**Calculated minimum direct gaps of crystals that contain titanium**

This table contains calculated minimum direct gaps for 9 crystals that contain titanium. Method: LAK. Code: VASP 6.6.1. The atomic positions and cell shapes come from an earlier relaxation with PBE. The column of mean atomic mass is obtained directly from the composition.

```
crystal                    minimum direct gap (eV)  mean atomic mass (u)
TiGe3O8 (C2/m)                               2.543                  32.8
Zr3TiO8 (I-42m)                              4.082                  37.5
HfTi3O8 (Pmmm)                               2.311                  37.5
Sr3Ti2SnO9 (P4/mmm)                          2.815                  41.4
ZrTiS4 (P2_1)                                1.024                  44.6
BaTiO3 (cubic perovskite)                    2.454                  46.6
TiSnS4 (Imma)                                0.479                  49.1
Ba2HfTiO6 (Amm2)                             3.719                  59.7
PbTiO3 (I4/m)                                2.894                  60.6
```

No clear relation between mean atomic mass and minimum direct gap appears in this table. Zr3TiO8 has the largest minimum direct gap in the table, 4.082 eV. The smallest is that of TiSnS4, 0.479 eV.